Crystals that contain indium: band gaps

Calculations with VASP at the SCAN level furnish the band gaps of the 10 crystals that contain indium collected in the following table. Structural relaxation had been carried out in advance with PBEsol. The mean atomic mass requires no calculation, being determined by the composition. These results do not show that all of the crystals can be made. Some of them have so far been described only on paper.

| crystal | structure | band gap (eV) | mean atomic mass (u) |
|---|---|---|---|
| MgIn2As | Cm | 0.0 | 82.22 |
| Al5In3Sb4As2P2 | Cm | 0.8 | 73.64 |
| La2InRu6Si3 | Pmm2 | 0.0 | 90.28 |
| AlInO3 | Cm | 2.6 | 37.96 |
| ScIn2N3 | P-3m1 | 1.6 | 52.77 |
| AlGa2InAs2N2 | Pmm2 | 0.0 | 57.39 |
| InAlSb2 | P-4m2 | 0.7 | 96.33 |
| GaInO3 | R-3 | 2.3 | 46.51 |
| In3AgSn | Cm | 0.0 | 114.21 |
| In3Co | P4_2/mnm | 0.0 | 100.85 |

On the whole, crystals with a higher mean atomic mass have a smaller band gap, though the tendency is not without exceptions. The tendency does not hold for InAlSb2 and AlGa2InAs2N2. Although the mean atomic mass of InAlSb2 is higher (96.33 u as against 57.39 u), its band gap of 0.7 eV is larger than the 0.0 eV of AlGa2InAs2N2.